Crystals that contain molybdenum compared by maximum zone-centre phonon frequency without LO shift, density and mean nearest-neighbour distance

These 16 crystals that contain molybdenum are listed with their maximum zone-centre phonon frequency without LO shift, density and mean nearest-neighbour distance, which we calculated with PET-OMat-S in UPET 0.3.1. The formula alone gives the mean atomic mass. It does not depend on the calculations. Whether all of these crystals can be made is not something these calculations show. Some exist only on paper so far.

| crystal | max. phonon at Γ, no LO shift (cm⁻¹) | mean atomic mass (u) | density (g/cm³) | mean nearest-neighbour distance (Å) |
|---|---|---|---|---|
| CoMo3 (P4/mmm) | 251.38 | 86.70 | 9.8 | 2.67 |
| TiV2MoN4 (P3m1) | 651.96 | 37.72 | 6.8 | 2.09 |
| Al6CuIrMo (I4mm) | 338.71 | 57.07 | 5.5 | 2.54 |
| Ti2NiMo (P4/mmm) | 295.31 | 62.59 | 7.0 | 2.67 |
| ReMoO6 (P4/mbm) | 1009.35 | 47.27 | 5.7 | 1.89 |
| Mo2SiC (R-3m) | 612.20 | 58.00 | 7.4 | 2.27 |
| Co9Mo (P-6m2) | 269.21 | 62.63 | 9.1 | 2.47 |
| TaW5Mo2 (I4/mmm) | 250.00 | 161.51 | 16.5 | 2.77 |
| NdMo6Te8 (R-3) | 276.36 | 116.05 | 7.6 | 2.76 |
| NiRu2Mo (P-6m2) | 232.23 | 89.20 | 10.8 | 2.62 |
| HfMo2SiO8 (I-4) | 773.52 | 43.87 | 7.0 | 1.89 |
| TaWMoP3 (P3m1) | 429.68 | 92.28 | 10.2 | 2.48 |
| AgMo (R-3m) | 185.45 | 101.91 | 10.2 | 2.78 |
| Ga7Mo (Fm-3m) | 203.21 | 73.00 | 7.4 | 2.85 |
| TiTa2Mo3 (P4/mmm) | 255.37 | 116.27 | 11.7 | 2.78 |
| WMoO6 (P4mm) | 963.79 | 46.97 | 5.5 | 1.84 |

The 3 crystals that contain tantalum have a mean density of 12.8 g/cm³. For the others it is 7.7 g/cm³. Sort by mean atomic mass and the density mostly climbs along, though a few crystals step out of line. The trend fails for Al6CuIrMo and HfMo2SiO8. Al6CuIrMo leads in mean atomic mass, 57.07 u to 43.87 u, and yet its density of 5.5 g/cm³ is lower than the 7.0 g/cm³ of HfMo2SiO8. Why is Al6CuIrMo less dense than HfMo2SiO8 when its atoms are heavier? Density is mean atomic mass over volume per atom. The volume per atom of Al6CuIrMo is 17.3 Å³, against 10.4 Å³ for HfMo2SiO8, and that more than cancels the extra mass. Compare NdMo6Te8 with NiRu2Mo as well. The mean atomic mass is higher for NdMo6Te8, 116.05 u against 89.20 u, yet the density of NdMo6Te8 is lower: 7.6 g/cm³ against 10.8 g/cm³ for NiRu2Mo. Compared with NiRu2Mo, NdMo6Te8 has heavier atoms but a lower density. Each atom in NdMo6Te8 takes up 25.4 Å³, against 13.7 Å³ in NiRu2Mo. With density equal to mean atomic mass over volume per atom, the larger volume explains the result.